We use MACE to calculate, with MACE-MPA-0, the minimum optical phonon frequency, volume per atom and maximum zone-centre phonon frequency without LO shift of 11 crystals that contain copper. The table collects the results.

| crystal | structure | min. optical phonon at Γ (cm⁻¹) | volume per atom (Å³) | max. phonon at Γ, no LO shift (cm⁻¹) |
|---|---|---|---|---|
| Cu3IBr2 | P-3m1 | -50.3 | 21.22 | 120.5 |
| CuAg2Sn | Heusler | 78.5 | 17.94 | 138.6 |
| In4Cu7Au | P2/m | -46.2 | 15.81 | 189.0 |
| Al5Cu | C2/m | 86.9 | 15.56 | 297.1 |
| CoCu2 | fluorite | 152.2 | 14.62 | 226.8 |
| Al2CuPt | P2/m | 77.3 | 14.28 | 306.6 |
| Co4CuPdPt2 | P2/m | 47.1 | 13.11 | 243.2 |
| Fe3NiCuPt | Pm | 76.5 | 12.64 | 241.7 |
| GaCoCu2 | Heusler | 151.2 | 12.31 | 218.7 |
| CdCu7O8 | P3m1 | 21.3 | 12.14 | 491.9 |
| Cu4SiSnO8 | P2/m | 46.5 | 10.65 | 673.2 |

On the whole, the crystals with the higher maximum zone-centre phonon frequency without LO shift have the smaller volume per atom. Al5Cu and GaCoCu2 break the tendency. The maximum zone-centre phonon frequency without LO shift is higher for Al5Cu (297.1 cm⁻¹, against 218.7 cm⁻¹), while the volume per atom is larger for Al5Cu (15.56 Å³, against 12.31 Å³). Of all entries, Cu3IBr2 shows the largest volume per atom (21.22 Å³), while Cu4SiSnO8 shows the smallest volume per atom (10.65 Å³). Read the negative entries in the table as imaginary frequencies. Wherever one appears, the structure is unstable as given.